Crystals of space group Pmm2 that contain selenium: computed lattice parameter a and formation energy

Below you find the lattice parameter a and formation energy for 9 crystals of space group Pmm2 that contain selenium. The numbers are calculated values. We used PBE+D3(BJ) in VASP 6.6.1. The mean atomic mass is not a calculated result. It follows from the formula.

<table>
<tr><th>crystal</th><th>a (Å)</th><th>mean atomic mass (u)</th><th>formation energy (eV/atom)</th></tr>
<tr><td>K2InTlSe2O2</td><td>3.64</td><td>73.4</td><td>-0.91</td></tr>
<tr><td>Hf2ReWSe8</td><td>3.40</td><td>113.2</td><td>-0.75</td></tr>
<tr><td>TaW3Te2Se6</td><td>3.37</td><td>121.8</td><td>-0.47</td></tr>
<tr><td>TiW3Te2Se6</td><td>3.36</td><td>110.7</td><td>-0.51</td></tr>
<tr><td>Ta2WMoSe8</td><td>3.35</td><td>106.1</td><td>-0.70</td></tr>
<tr><td>TaNbW2Se8</td><td>3.35</td><td>106.1</td><td>-0.68</td></tr>
<tr><td>NbMo3Se8</td><td>3.32</td><td>84.4</td><td>-0.72</td></tr>
<tr><td>ReW3Se8</td><td>3.26</td><td>114.1</td><td>-0.44</td></tr>
<tr><td>Re3SnSe4S4</td><td>3.16</td><td>93.5</td><td>-0.25</td></tr>
</table>

- Compare the formation energy with the lattice parameter a. On the whole, a higher formation energy comes with a smaller lattice parameter a.
- Compare TaW3Te2Se6 with NbMo3Se8. The formation energy is -0.47 eV/atom for TaW3Te2Se6 and -0.72 eV/atom for NbMo3Se8. By the tendency, you would expect the opposite of what we find: the lattice parameter a of TaW3Te2Se6 is larger, 3.37 Å against 3.32 Å.
- The lattice parameter a spans a range from 3.16 Å for Re3SnSe4S4 to 3.64 Å for K2InTlSe2O2.
- The mean lattice parameter a is 3.27 Å for the 3 crystals that contain rhenium. It is 3.40 Å for all the others.